The values in this table were calculated, not taken from elsewhere: Fermi velocity and density of states near the Fermi level for 20 crystals of two elements, from LDA runs in SIESTA 5.4.2. Before these runs, the structures had already been relaxed with PBE.

```
crystal   structure  mean Fermi velocity (×10⁵ m/s)  DOS within 0.2 eV of the Fermi level (states/eV per atom)
Ni3Ir          R-3m                           2.216                                                       1.91
Co3Ir          R-3m                           2.719                                                       1.49
FePt3    Cu3Au type                           2.954                                                       1.17
CoCu           Cmmm                           2.978                                                       1.12
ZrHf        WC type                           3.012                                                       0.94
AlCo      CsCl type                           3.162                                                       0.46
CoMo2      fluorite                           3.219                                                       1.36
TiTa3          Cmmm                           3.335                                                       1.68
RhMo2      fluorite                           3.549                                                       1.18
RuMo2      fluorite                           4.146                                                       1.14
FePd         P4/mmm                           4.476                                                       0.72
GaRu      CsCl type                           4.709                                                       0.93
TaNb           R-3m                           4.768                                                       1.38
CuPt           Cmmm                           7.563                                                       0.43
PdSb      NiAs type                           7.749                                                       0.47
AlPt         P4/mmm                           8.570                                                       0.36
AlCu           R-3m                           9.762                                                       0.33
NaIn      CsCl type                          10.709                                                       0.52
InAu         P4/mmm                          11.998                                                       0.30
MgAl           R-3m                          12.033                                                       0.41
```

The lowest density of states near the Fermi level belonged to InAu (0.30 states/eV per atom) and the highest density of states near the Fermi level to Ni3Ir (1.91 states/eV per atom). There was a general tendency for a higher density of states near the Fermi level to go with a lower Fermi velocity. This did not hold for TaNb compared with AlCo. With a higher density of states near the Fermi level of 1.38 states/eV per atom against 0.46 states/eV per atom, TaNb still had a higher Fermi velocity, 4.768 ×10⁵ m/s against 3.162 ×10⁵ m/s. TiTa3 and FePt3 broke the trend as well: TiTa3 had the higher density of states near the Fermi level (1.68 states/eV per atom against 1.17 states/eV per atom), yet its Fermi velocity was higher than that of FePt3 (3.335 ×10⁵ m/s against 2.954 ×10⁵ m/s). For the 4 crystals that contain aluminium, the density of states near the Fermi level averaged 0.39 states/eV per atom, compared with 1.05 states/eV per atom for the remaining ones.